Results for point defects in crystals that contain nitrogen: density of states near the Fermi level and change in volume per atom

The table below lists the density of states near the Fermi level and change in volume per atom of 17 point defects in crystals that contain nitrogen, as calculated with PBE in the unnamed plane-wave code.

```
crystal     crystal structure                                            defect  DOS within 0.4 eV of the Fermi level (states/eV per atom)  change in volume (%)
NbMoN2                   Pmm2                                             25% C                                                        0.3                   0.8
HfTi4N5                  R-3m                        Zr-doped, cell of 40 atoms                                                        0.4                   0.1
V2W5N7                   Amm2                                           14.3% C                                                        0.4                   0.2
ZrTiN2                   R-3m                                            25% Hf                                                        0.4                   2.6
Ti5C2N3                  C2/m                                           11.1% B                                                        0.3                   1.1
Ta2NbCN2                   Pm                        Hf-doped, cell of 36 atoms                                                        0.3                   0.7
Ta2Nb3N5                P-6m2                                             20% O                                                        0.3                   0.9
ZrHfNbN3                 Imm2                                            20% Ta                                                        0.3                  -0.1
Ti3CN2                  P-3m1                                             25% B                                                        0.4                   3.0
NbN                 NiAs type                         V-doped, cell of 36 atoms                                                        0.2                  -1.0
Ti6CN5                   Cmmm                        Mo-doped, cell of 24 atoms                                                        0.4                   0.4
TaWN2                    Pmm2                                           8.33% C                                                        0.4                   0.2
WN                    WC type                                            25% Sb                                                        0.4                  11.3
W2MoN3                    R32                         C-doped, cell of 24 atoms                                                        0.5                   0.1
Hf2TiNb3N6               P3m1                         S-doped, cell of 48 atoms                                                        0.3                   2.1
Zr2CN                  P4/mmm                                          4.17% Hf                                                        0.3                  -0.1
In2AsN                    R3m  12.5% Cd, −2% biaxial strain in the (0001) plane                                                        0.2                   0.5
```

From these data, no systematic connection between change in volume per atom and density of states near the Fermi level can be identified.